### Calculated mean nearest-neighbour distance and density of crystals that contain lanthanum

For 7 crystals that contain lanthanum we calculated the mean nearest-neighbour distance and density with PBEsol, running VASP, and the results are summarised below.

| crystal | mean nearest-neighbour distance (Å) | density (g/cm³) |
|---|---|---|
| KLaHf2O6 (Amm2) | 2.18 | 7.68 |
| LaYRh2As2 (Pmm2) | 2.64 | 7.90 |
| La2TiNiO6 (P4/mmm) | 2.06 | 6.92 |
| NaLaPb2O6 (I-42m) | 2.23 | 7.74 |
| La2CdPd4Pb (P-3m1) | 2.85 | 9.87 |
| Ba2LaVO6 (I4/m) | 2.12 | 6.23 |
| LaPdRuSn2 (I-4m2) | 2.76 | 8.87 |

La2CdPd4Pb has the largest mean nearest-neighbour distance in the table (2.85 Å), and La2TiNiO6 the smallest mean nearest-neighbour distance (2.06 Å). In most cases a crystal with a higher density also has a larger mean nearest-neighbour distance. One exception is La2TiNiO6, whose density of 6.92 g/cm³ is higher than the 6.23 g/cm³ of Ba2LaVO6, whilst its mean nearest-neighbour distance, 2.06 Å, is smaller than 2.12 Å.